The table lists the ionisation energy, minimum direct gap and electron affinity of 8 films with (10-10) faces that contain oxygen. All values were calculated with PBEsol in VASP.

| crystal | crystal structure | film | ionisation energy (eV) | minimum direct gap (eV) | electron affinity (eV) |
|---|---|---|---|---|---|
| BeO(10-10) | wurtzite | 11.7 Å | 7.098 | 5.86 | 1.33 |
| GaSiO3(10-10) | P-31m | 8.1 Å | 7.427 | 3.06 | 4.37 |
| BaZnO2(10-10) | P3_121 | 17.0 Å | 4.214 | 2.09 | 2.24 |
| ScGaO3(10-10) | P6_3/mmc | 5.7 Å | 5.784 | 1.96 | 4.40 |
| Mg4CdO5(10-10) | – | 14 Å, Cd at the surface | 5.498 | 1.51 | 3.99 |
| GaInO3(10-10) | P6_3/mmc | 11.5 Å | 6.022 | 1.15 | 5.00 |
| MgCdO2(10-10) | R-3m | 3.6 Å | 4.987 | 0.47 | 4.52 |
| CdO(10-10) | wurtzite | 12.6 Å | 5.673 | 0.24 | 5.43 |

Minimum direct gap and electron affinity tend to move in opposite directions. Where the minimum direct gap is larger, the electron affinity is usually smaller. Compare GaSiO3(10-10) with BaZnO2(10-10). The minimum direct gap is 3.06 eV for GaSiO3(10-10) and 2.09 eV for BaZnO2(10-10). The electron affinity, however, is 4.37 eV for GaSiO3(10-10) and 2.24 eV for BaZnO2(10-10), so that of GaSiO3(10-10) is larger. The electron affinity of CdO(10-10) is the largest in this set, at 5.43 eV. At the other end, BeO(10-10) has an electron affinity of 1.33 eV.